**Calculated bulk modulus and minimum optical phonon frequency of crystals that contain oxygen**

The table below lists the bulk modulus and minimum optical phonon frequency of 10 crystals that contain oxygen, calculated with WC in SIESTA.

```json
[
  {"crystal": "Li2PbO2", "structure": "C2/c", "bulk modulus (GPa)": 41.37, "min. optical phonon at Γ (cm⁻¹)": -147.1},
  {"crystal": "BaLi2O2", "structure": "I4_1/amd", "bulk modulus (GPa)": 65.20, "min. optical phonon at Γ (cm⁻¹)": -60.4},
  {"crystal": "BaAu2O2", "structure": "I4_1/amd", "bulk modulus (GPa)": 75.40, "min. optical phonon at Γ (cm⁻¹)": 40.2},
  {"crystal": "Pb2SO", "structure": "R-3m", "bulk modulus (GPa)": 81.46, "min. optical phonon at Γ (cm⁻¹)": 58.6},
  {"crystal": "MgZnO2", "structure": "Pmn2_1", "bulk modulus (GPa)": 109.63, "min. optical phonon at Γ (cm⁻¹)": 94.3},
  {"crystal": "LaCuO2", "structure": "P6_3/mmc", "bulk modulus (GPa)": 114.70, "min. optical phonon at Γ (cm⁻¹)": 31.5},
  {"crystal": "AlFeBi2O6", "structure": "R3", "bulk modulus (GPa)": 136.88, "min. optical phonon at Γ (cm⁻¹)": 99.1},
  {"crystal": "TiZn2PbO6", "structure": "R3", "bulk modulus (GPa)": 175.55, "min. optical phonon at Γ (cm⁻¹)": 115.3},
  {"crystal": "SnO2", "structure": "rutile", "bulk modulus (GPa)": 178.09, "min. optical phonon at Γ (cm⁻¹)": 51.3},
  {"crystal": "Ti2N2O", "structure": "I4/mmm", "bulk modulus (GPa)": 178.54, "min. optical phonon at Γ (cm⁻¹)": 194.2}
]
```

As a rule, the minimum optical phonon frequency tends to be higher where the bulk modulus is higher. Compare LaCuO2 and Pb2SO: LaCuO2 has a higher bulk modulus, 114.70 GPa against 81.46 GPa, and still its minimum optical phonon frequency of 31.5 cm⁻¹ is lower than the 58.6 cm⁻¹ of Pb2SO. By convention, the table lists imaginary phonon frequencies as negative numbers. If any appear, the structure in its present form is not stable.